Calculated values of band gaps are given for 8 crystals of space group P-3m1. The calculations used PBE+rVV10L in VASP 6.6.1. The crystal structures had been relaxed beforehand with PBE+D3(BJ). The mean atomic mass is fixed by the formula and does not depend on the calculations.

\begin{tabular}{lrr}
\hline
crystal & mean atomic mass (u) & band gap (eV) \\
\hline
Bi3Te2S & 152.37 & 0.00 \\
WTeSe & 130.14 & 0.51 \\
NbTeSe & 99.83 & 0.00 \\
Sn3Se4S2 & 81.79 & 0.52 \\
ZrSnS4 & 56.36 & 0.74 \\
Nb2CS2 & 52.39 & 0.00 \\
TiSnS4 & 49.14 & 0.26 \\
Ti3SnS8 & 43.23 & 0.00 \\
\hline
\end{tabular}

The band gap does not follow the mean atomic mass in any clear way here.